The table lists the formation energy, volume per atom and net spin moment per atom of 15 crystals that contain vanadium, calculated with PBE+U in VASP 6.6.1. The mean atomic mass is not a calculated result but follows directly from the formula.

```
crystal      structure  formation energy (eV/atom)  mean atomic mass (u)  volume per atom (Å³)  net moment per atom (μB)
VTl2F5            Cmcm                      −2.666                  69.3                  20.8                      0.00
Ba3VCuO6          C2/c                      −2.567                  56.6                  15.8                      0.18
VTlCdF6         P4_2nm                      −2.687                  53.5                  17.0                      0.22
Cs3VMn2O8        P-3m1                      −1.826                  49.1                  17.8                      0.43
Sr2VMoO6          Fmm2                      −2.775                  41.8                  12.8                      0.00
Ba2VMn2F12         P-1                      −3.438                  39.0                  15.2                      0.65
K2V3TlF12         R-3m                      −3.099                  36.9                  17.3                      0.33
V3MnAg2O10          Pm                      −1.833                  36.5                  13.7                      0.25
SrV4Cu3O12        C2/m                      −2.093                  33.7                  10.3                      0.05
SrVFeF7             C2                      −3.313                  32.7                  13.9                      0.00
Na3V3RhO8         C2/m                      −2.148                  30.2                  11.6                      0.07
NaV4Mn3O12         P-1                      −2.314                  29.2                  10.5                      0.90
V7MnO12F4         Amm2                      −2.616                  28.3                  11.3                      0.58
Li3V2AgF12          P1                      −2.936                  25.5                  12.5                      0.11
Li4Ti3V2O12        P-3                      −2.901                  22.2                  10.2                      0.10
```

Splitting the table, the 5 crystals that contain manganese give a mean net spin moment per atom of 0.56 μB, while the others give 0.11 μB. In this table there is no clear relation between the net spin moment per atom and the formation energy.